Calculated change in volume per atom, distance to the site's neighbours, gap between filled and empty levels and substitution energy for indium-doped crystals

Listed below are the change in volume per atom, distance to the site's neighbours, gap between filled and empty levels and substitution energy of 7 indium-doped crystals. The values were calculated with the unnamed plane-wave code at the HSE06 level.

```json
[
  {"crystal": "CuAgHgGeTe4", "crystal structure": "I-4", "defect": "In-doped, cell of 32 atoms", "change in volume (%)": 1.207, "mean distance to neighbours (Å)": 2.783, "gap between filled and empty levels (eV)": 0.0, "substitution energy (eV)": -0.469},
  {"crystal": "Zn3Cd2Se4S", "crystal structure": "R3m", "defect": "In-doped, cell of 40 atoms", "change in volume (%)": 0.995, "mean distance to neighbours (Å)": 2.594, "gap between filled and empty levels (eV)": 0.0, "substitution energy (eV)": 1.363},
  {"crystal": "ZrO2", "crystal structure": "P2_1/c", "defect": "In-doped, cell of 48 atoms", "change in volume (%)": 0.554, "mean distance to neighbours (Å)": 2.234, "gap between filled and empty levels (eV)": 1.9, "substitution energy (eV)": 8.653},
  {"crystal": "Zn2AlCuTe4", "crystal structure": "I-42m", "defect": "In-doped, cell of 40 atoms", "change in volume (%)": 1.022, "mean distance to neighbours (Å)": 2.789, "gap between filled and empty levels (eV)": 2.0, "substitution energy (eV)": 0.388},
  {"crystal": "Al4C3", "crystal structure": "R-3m", "defect": "In-doped, cell of 63 atoms", "change in volume (%)": 1.168, "mean distance to neighbours (Å)": 2.060, "gap between filled and empty levels (eV)": 2.2, "substitution energy (eV)": 2.326},
  {"crystal": "Sc2Ge2O7", "crystal structure": "C2/m", "defect": "In-doped, cell of 33 atoms", "change in volume (%)": 3.722, "mean distance to neighbours (Å)": 2.008, "gap between filled and empty levels (eV)": 2.6, "substitution energy (eV)": 3.971},
  {"crystal": "BN", "crystal structure": "wurtzite", "defect": "In-doped, cell of 72 atoms", "change in volume (%)": 3.802, "mean distance to neighbours (Å)": 1.914, "gap between filled and empty levels (eV)": 6.3, "substitution energy (eV)": 10.189}
]
```

In most cases, the distance to the site's neighbours is smaller where the substitution energy is higher. One counterexample is found in In-doped ZrO2, whose substitution energy is higher than that of In-doped Al4C3 (8.653 eV against 2.326 eV) while its distance to the site's neighbours is larger (2.234 Å against 2.060 Å). The defects are treated as neutral, and their energies refer to atoms exchanged with the pure elements.